## Crystals that contain rhodium: density, shear modulus, elastic constant C11 and bulk modulus from calculation

For each of 10 crystals that contain rhodium, the following table gives the density, shear modulus, elastic constant C11 and bulk modulus as calculated with PET-OMAD-S in UPET 0.3.1.

\begin{tabular}{lrrrr}
\hline
crystal & density (g/cm³) & shear modulus (GPa) & C11 (GPa) & bulk modulus (GPa) \\
\hline
LiZn2Rh (Heusler) & 7.66 & 35.2 & 126 & 112 \\
LiSc2Rh (Heusler) & 4.89 & 27.1 & 134 & 88 \\
RhSn2 (fluorite) & 8.98 & 31.6 & 151 & 101 \\
BaRh2P2 (I4/mmm) & 7.00 & 49.5 & 169 & 87 \\
Al4CuRh (P4/mmm) & 4.68 & 51.4 & 192 & 111 \\
CaRh2Si2 (I4/mmm) & 6.15 & 71.9 & 222 & 125 \\
TiAl7Rh3W (P312) & 6.90 & 60.2 & 227 & 144 \\
BeRh (CsCl type) & 8.92 & 105.0 & 371 & 208 \\
VRh3 (Cu3Au type) & 11.30 & 161.6 & 422 & 267 \\
AlRh2W (P4/mmm) & 12.56 & 129.0 & 434 & 238 \\
\hline
\end{tabular}

At the upper end of the range of shear modulus lies VRh3 with 161.6 GPa, and at the lower end LiSc2Rh with 27.1 GPa. Crystals with a higher elastic constant C11 tend to have a higher shear modulus as well. One deviation concerns LiSc2Rh and LiZn2Rh, where the elastic constant C11 is higher for LiSc2Rh (134 GPa, compared with 126 GPa for LiZn2Rh) but the shear modulus of LiSc2Rh (27.1 GPa) is lower than that of LiZn2Rh (35.2 GPa).